### A table of crystals of three elements with their band gap, minimum optical phonon frequency and maximum zone-centre phonon frequency without LO shift

In the table, 17 crystals of three elements appear with their band gap, minimum optical phonon frequency and maximum zone-centre phonon frequency without LO shift. Each value was calculated with PBE+D3(BJ) in VASP 6.6.1.

| crystal | structure | band gap (eV) | min. optical phonon at Γ (cm⁻¹) | max. phonon at Γ, no LO shift (cm⁻¹) |
|---|---|---|---|---|
| TaMoS4 | P-6m2 | 0.000 | 27.22 | 447.7 |
| TiCdCl6 | C2 | 1.884 | 25.82 | 321.5 |
| TiAlO3 | P3m1 | 0.000 | 118.86 | 765.9 |
| MoAsF | R3m | 1.068 | 185.14 | 435.2 |
| GeSeS | C2/m | 0.000 | 80.94 | 342.4 |
| PbSO | P4/nmm | 0.000 | -132.76 | 496.5 |
| LiBiBr4 | C2/m | 2.417 | 49.02 | 245.5 |
| ReAsF | P-6m2 | 0.000 | -272.78 | 349.4 |
| MoSeS | R3m | 0.673 | 206.11 | 437.0 |
| SnSeS | Cc | 1.132 | 45.22 | 327.9 |
| WMoSe4 | Pmmn | 0.788 | 27.89 | 339.8 |
| Ag4I3Cl | P3m1 | 1.102 | 18.14 | 196.1 |
| AlCuO2 | P4/mmm | 0.000 | -337.22 | 828.3 |
| ZrHfS4 | P2/m | 0.715 | 64.20 | 328.5 |
| SbSeBr | Pnma | 1.197 | 24.96 | 213.2 |
| WTeS | P-6m2 | 0.000 | 29.10 | 402.8 |
| As4P3Cl3 | Pc | 0.733 | 22.78 | 445.0 |

- The 3 crystals that contain oxygen had a mean band gap of 0.000 eV, against 0.836 eV for the rest.
- When the crystals were compared by maximum zone-centre phonon frequency without LO shift and by band gap, a higher maximum zone-centre phonon frequency without LO shift was mostly matched by a smaller band gap.
- Comparing As4P3Cl3 with GeSeS gave a counterexample. The maximum zone-centre phonon frequency without LO shift of As4P3Cl3, 445.0 cm⁻¹, was higher than that of GeSeS, 342.4 cm⁻¹, whereas its band gap, 0.733 eV, was larger than the 0.000 eV found for GeSeS.
- The comparison of TiCdCl6 and Ag4I3Cl gave a further exception. For TiCdCl6 the maximum zone-centre phonon frequency without LO shift came out higher, at 321.5 cm⁻¹ against 196.1 cm⁻¹, and the band gap came out larger, at 1.884 eV against 1.102 eV.

The negative entries in the table were imaginary frequencies written as negative numbers. They showed that the structure was not stable in this form.